The following table gathers calculated minimum direct gaps for 10 crystals that contain nitrogen. The calculations were performed in GPAW at the PBE0@PBE level. The calculations start from structures that had been relaxed with PBE. It should be borne in mind that the mean atomic mass follows from the formula rather than from the calculations.

\begin{tabular}{lrrr}
\hline
crystal & structure & minimum direct gap (eV) & mean atomic mass (u) \\
\hline
BN & wurtzite & 10.632 & 12.4 \\
Al6GaBN8 & P-42m & 5.170 & 22.2 \\
Al5GaN6 & Cm & 5.545 & 24.1 \\
ZnSiN2 & R-3m & 4.847 & 30.4 \\
MgGeN2 & R-3m & 4.581 & 31.2 \\
YGaN2 & P3m1 & 2.762 & 46.7 \\
YGa4InN6 & Cm & 3.090 & 47.2 \\
Ga2InN3 & Cm & 2.202 & 49.4 \\
Sn3N4 & I-43d & 1.057 & 58.9 \\
CsLaNF & R3m & 3.263 & 76.2 \\
\hline
\end{tabular}

In most cases, the crystal with the larger minimum direct gap of a given pair is the one with the lower mean atomic mass. The tendency does not hold for CsLaNF and YGaN2. Although the minimum direct gap of CsLaNF is larger (3.263 eV as against 2.762 eV), its mean atomic mass of 76.2 u is higher than the 46.7 u of YGaN2. The minimum direct gap is largest for BN, with 10.632 eV, and smallest for Sn3N4, with 1.057 eV.